### Crystals of three elements: minimum direct gaps

This table gives calculated minimum direct gaps for 9 crystals of three elements. The calculations used PBE+D3(BJ) and were run in PySCF 2.15.1. All structures had been relaxed with PBEsol before these calculations. The mean atomic mass is not a calculated result. It follows from the formula.

```
crystal             minimum direct gap (eV)  mean atomic mass (u)
CsPbI3 (Pnma)                           2.5                 144.2
CsPbI3 (Amm2)                           1.3                 144.2
AgAu3O2 (R-3m)                          1.1                 121.8
CsHgBr3 (P6_3/mmc)                      1.7                 114.6
CsHgBr3 (P6_3mc)                        1.7                 114.6
BaSeS (Cc)                              1.0                  82.8
CdZnS2 (P3m1)                           1.4                  60.5
AlBAs2 (P-4m2)                          0.7                  46.9
Al2B3As5 (R3m)                          0.7                  46.1
```

Ordering the crystals by rising mean atomic mass puts them roughly in order of rising minimum direct gap too. CsPbI3 (Amm2) and CsHgBr3 (P6_3/mmc) go against this. CsPbI3 (Amm2) has the higher mean atomic mass (144.2 u against 114.6 u), yet its minimum direct gap is smaller (1.3 eV against 1.7 eV). Crystals that contain caesium (4 of them) average 1.8 eV in minimum direct gap, against 1.0 eV for the remainder.